# Computed maximum zone-centre phonon frequency without LO shift and volume per atom of selected crystals that contain yttrium

The table below lists the maximum zone-centre phonon frequency without LO shift and volume per atom of 9 crystals that contain yttrium, all calculated with MACE-MPA-0 in MACE 0.3.16.

```json
[
  {"crystal": "Y2ScAlN4", "structure": "P4mm", "max. phonon at Γ, no LO shift (cm⁻¹)": 735, "volume per atom (Å³)": 12.806},
  {"crystal": "Y2ScTiO6", "structure": "I4/m", "max. phonon at Γ, no LO shift (cm⁻¹)": 694, "volume per atom (Å³)": 12.082},
  {"crystal": "YScBN3", "structure": "Imm2", "max. phonon at Γ, no LO shift (cm⁻¹)": 692, "volume per atom (Å³)": 11.812},
  {"crystal": "Y2CoO4", "structure": "I4/mmm", "max. phonon at Γ, no LO shift (cm⁻¹)": 686, "volume per atom (Å³)": 12.297},
  {"crystal": "Y2ScInO6", "structure": "R3", "max. phonon at Γ, no LO shift (cm⁻¹)": 577, "volume per atom (Å³)": 13.690},
  {"crystal": "YScInN3", "structure": "I4mm", "max. phonon at Γ, no LO shift (cm⁻¹)": 563, "volume per atom (Å³)": 13.234},
  {"crystal": "YRh2Si2", "structure": "I4/mmm", "max. phonon at Γ, no LO shift (cm⁻¹)": 416, "volume per atom (Å³)": 16.578},
  {"crystal": "Y4AlGaAs6", "structure": "P3m1", "max. phonon at Γ, no LO shift (cm⁻¹)": 325, "volume per atom (Å³)": 30.623},
  {"crystal": "YScP2", "structure": "P4/mmm", "max. phonon at Γ, no LO shift (cm⁻¹)": 325, "volume per atom (Å³)": 20.988}
]
```

The data suggest that the maximum zone-centre phonon frequency without LO shift tends to decrease as the volume per atom increases, even if not every crystal follows this. Y2ScAlN4 goes against this. Its volume per atom is larger than that of YScBN3 (12.806 Å³ against 11.812 Å³), yet its maximum zone-centre phonon frequency without LO shift is higher (735 cm⁻¹ against 692 cm⁻¹). The mean volume per atom is 14.102 Å³ for the 6 crystals that contain scandium and 19.833 Å³ for all the others. The volume per atom ranges from 11.812 Å³ for YScBN3 up to 30.623 Å³ for Y4AlGaAs6.